The table below lists the calculated volume per atom and density of states near the Fermi level of 9 crystals with the Heusler structure, obtained with MS2 in VASP 6.6.1.

```
crystal  volume per atom (Å³)  DOS within 0.2 eV of the Fermi level (states/eV per atom)
NiCu2Sn                 13.14                                                      0.405
ScInPt2                 17.31                                                      0.433
CdNi2Ru                 13.26                                                      0.856
ZrCu2Hg                 15.66                                                      0.322
Li2MgSn                 18.19                                                      0.223
ZrCdCu2                 15.72                                                      0.339
In2NiSn                 20.57                                                      0.514
LiIn2Ru                 16.60                                                      0.494
NiAg2Sn                 16.22                                                      0.480
```

Of all entries, In2NiSn shows the largest volume per atom, 20.57 Å³, and NiCu2Sn the smallest, 13.14 Å³. No obvious connection between the volume per atom and the density of states near the Fermi level emerges from these values.